The table lists the electron affinity and minimum direct gap of 9 films that contain phosphorus, calculated with HSE06 in VASP. The calculations used structures previously relaxed with PBEsol.

```
crystal,crystal structure,film,electron affinity (eV),minimum direct gap (eV)
In2AsP(11-20),R3m,6.3 Å,4.37,1.4
Al6As5P(010),Cm,6.0 Å,4.94,1.0
In3SbP2(11-20),P3m1,4.3 Å,3.33,2.4
AlGa4As4P(100),I-4m2,8.0 Å,3.81,2.1
BP(110),zinc blende,11.2 Å,4.99,2.0
AlGa2In2P5(010),Imm2,6.0 Å,4.78,1.3
Al6Sb3As2P(010),Cm,18.7 Å,4.17,1.6
Al2In2PN3(010),Cm,3.5 Å,3.32,3.2
Al2AsP(11-20),R3m,7.9 Å,4.11,2.3
```

At 4.99 eV, the electron affinity of BP(110) is the largest in the set. That of Al2In2PN3(010), 3.32 eV, is the smallest. In most cases, a larger minimum direct gap goes with a smaller electron affinity. The tendency does not hold for BP(110) and In2AsP(11-20). Although BP(110) has the larger minimum direct gap, 2.0 eV compared with 1.4 eV, its electron affinity of 4.99 eV is larger than the 4.37 eV of In2AsP(11-20).